Calculated formation energy, shear modulus, Debye temperature and maximum zone-centre phonon frequency without LO shift for crystals of space group P3m1

The table below lists the formation energy, shear modulus, Debye temperature and maximum zone-centre phonon frequency without LO shift of 8 crystals of space group P3m1, all calculated with PET-OMat-S in UPET.

| crystal | formation energy (eV/atom) | shear modulus (GPa) | elastic Debye temperature (K) | max. phonon at Γ, no LO shift (cm⁻¹) |
|---|---|---|---|---|
| SiGe2Pb3 | 0.32 | 23.89 | 194.79 | 274 |
| AlCoAg2 | 0.04 | 35.38 | 280.39 | 318 |
| Ga4In2As3P3 | -0.28 | 33.86 | 306.32 | 343 |
| AlGa3SbAs3 | -0.26 | 31.83 | 290.81 | 346 |
| Al6Ni2CuPt | -0.61 | 74.53 | 473.18 | 370 |
| BeCdHgSe3 | -0.42 | 16.26 | 186.49 | 506 |
| Zr2VCN2 | -1.28 | 146.13 | 687.26 | 596 |
| NbMo2CN2 | -0.53 | 189.45 | 711.94 | 695 |

The maximum zone-centre phonon frequency without LO shift ranges from 274 cm⁻¹ for SiGe2Pb3 to 695 cm⁻¹ for NbMo2CN2. Crystals with a higher formation energy mostly have a lower maximum zone-centre phonon frequency without LO shift, although this is a tendency rather than a strict rule. A counterexample is found in AlGa3SbAs3 and Ga4In2As3P3: -0.26 eV/atom against -0.28 eV/atom in formation energy, so AlGa3SbAs3 has the higher formation energy, but 346 cm⁻¹ against 343 cm⁻¹ in maximum zone-centre phonon frequency without LO shift, so its maximum zone-centre phonon frequency without LO shift is higher. If we take only the 3 crystals that contain aluminium, we find a mean maximum zone-centre phonon frequency without LO shift of 345 cm⁻¹, compared with 483 cm⁻¹ for all others.